Using MS-PBEl in VASP 6.6.1, we calculated the net spin moments per atom of 6 crystals that contain iron, and the results are collected in the table below. The crystal structures had already been relaxed with r2SCAN before these calculations were made. The mean atomic mass is given by the formula of each crystal, not by the calculations.

| crystal | structure | mean atomic mass (u) | net moment per atom (μB) |
|---|---|---|---|
| AlGaFe2Co4 | P4/nmm | 55.52 | 1.25 |
| AlInFe2Co4 | P4/nmm | 61.15 | 1.26 |
| FeGePb | P4/mbm | 111.89 | 0.78 |
| FeGePb | Ima2 | 111.89 | 0.79 |
| FeGePb | P4_2/mcm | 111.89 | 0.82 |
| FeGePb | Pbcm | 111.89 | 0.75 |

No crystal in the table has a net spin moment per atom above that of AlInFe2Co4, which comes to 1.26 μB, and none falls below that of FeGePb (Pbcm), at 0.75 μB. On the whole, crystals with a larger net spin moment per atom have a lower mean atomic mass, though the rule is not strict. The trend is not without exceptions. The net spin moment per atom of AlInFe2Co4 is larger than that of AlGaFe2Co4, 1.26 μB compared with 1.25 μB, but the mean atomic mass of AlInFe2Co4 is higher: 61.15 u against 55.52 u.